**Calculated Debye temperature, product of resistivity and mean free path and band gap of crystals that contain scandium**

Using VASP and PBE, we obtained the Debye temperature, product of resistivity and mean free path and band gap of 7 crystals that contain scandium, listed in the table that follows. Unlike the calculated values, the mean atomic mass comes from the formula rather than from the calculations.

```
crystal    structure  elastic Debye temperature (K)  mean atomic mass (u)  resistivity × mean free path (×10⁻¹⁶ Ω m²)  band gap (eV)
Sc3CuRu2       P-3m1                            372                    67                                      18.757           0.00
ScAl2Ru3       P-3m1                            434                    67                                      10.498           0.00
Sc3TlB         Pm-3m                            374                    70                                      17.864           0.00
MgScB4          Immm                           1077                    19                                      22.134           0.00
ScCu       CsCl type                            357                    54                                       9.907           0.00
ScPd3     Cu3Au type                            338                    91                                      11.709           0.00
ScP        rock salt                            542                    38                                      39.454           0.00
```

Crystals with a higher mean atomic mass mostly show a lower Debye temperature, although not every pair need follow this. One departure concerns Sc3TlB and ScCu. With 70 u, Sc3TlB has a higher mean atomic mass than ScCu with 54 u, but its Debye temperature is higher: 374 K compared with 357 K. The Debye temperature ranges from 338 K for ScPd3 to 1077 K for MgScB4.